Below are the Debye temperature and Young's modulus of 8 crystals that contain tin. All values come from PBEsol calculations run in Quantum ESPRESSO.

```
crystal                elastic Debye temperature (K)  Young's modulus (GPa)
ZrNiSn (half-Heusler)                            395                  200.5
Ba2ZrSnO6 (P4/mmm)                               517                  242.6
Sc6InSnC2 (Fm-3m)                                533                  207.2
Sr3SnO (Pm-3m)                                   308                   92.8
Sr2TiSnO6 (Fm-3m)                                592                  251.3
Sc6InSnB2 (Fm-3m)                                479                  163.1
Li2CuSn (F-43m)                                  350                   92.1
LiInSn (half-Heusler)                            236                   58.8
```

- With some exceptions, the crystals whose Young's modulus is higher also show a higher Debye temperature.
- The trend does not hold for ZrNiSn and Sc6InSnB2. Although ZrNiSn has the higher Young's modulus (200.5 GPa against 163.1 GPa), its Debye temperature is lower: 395 K against 479 K.
- Ranked by Young's modulus, Sr2TiSnO6 stands at the top with 251.3 GPa and LiInSn at the bottom with 58.8 GPa.